# Calculated effective electron mass, volume per atom and effective hole mass for crystals of four elements

This data set lists the effective electron mass, volume per atom and effective hole mass of 10 crystals of four elements, all calculated with PBE in VASP.

| crystal | structure | electron mass (mₑ) | volume per atom (Å³) | hole mass (mₑ) |
|---|---|---|---|---|
| MgZnCd2Te4 | Ama2 | 0.1 | 34.05 | 0.2 |
| AlGaIn2P4 | P3m1 | 0.1 | 23.57 | 0.2 |
| Al2GaInN4 | Pm | 0.2 | 12.15 | 0.6 |
| YSc2AlN4 | P2/m | 0.2 | 11.73 | 0.3 |
| AlGa5In2O12 | P1 | 0.2 | 11.70 | 3.5 |
| Si3GeSn4O16 | Pmm2 | 0.2 | 10.56 | 1.5 |
| LaAl2BiO6 | P4_2/mcm | 0.5 | 11.08 | 1.2 |
| LaY3Al4O12 | Im-3m | 0.5 | 10.44 | 0.8 |
| NaSnBr2F | P4/mmm | 0.5 | 31.99 | 0.1 |
| SrLi4B2O6 | P4_2/mnm | 0.6 | 10.97 | 2.2 |

The volume per atom ranges from 10.44 Å³ for LaY3Al4O12 to 34.05 Å³ for MgZnCd2Te4. Looking at the volume per atom and the effective hole mass side by side, one tends to fall as the other rises. Not every pair follows the trend. AlGa5In2O12, whose volume per atom is larger than that of LaY3Al4O12 (11.70 Å³ versus 10.44 Å³), has an effective hole mass of 3.5 mₑ, which is larger than the 0.8 mₑ found for LaY3Al4O12. YSc2AlN4 and AlGa5In2O12 have nearly the same volume per atom (11.73 Å³ and 11.70 Å³), but clearly different values of the effective hole mass: 0.3 mₑ and 3.5 mₑ. Not every crystal here is known to be makeable. Calculations like these cannot settle that, and some of the crystals exist only on paper.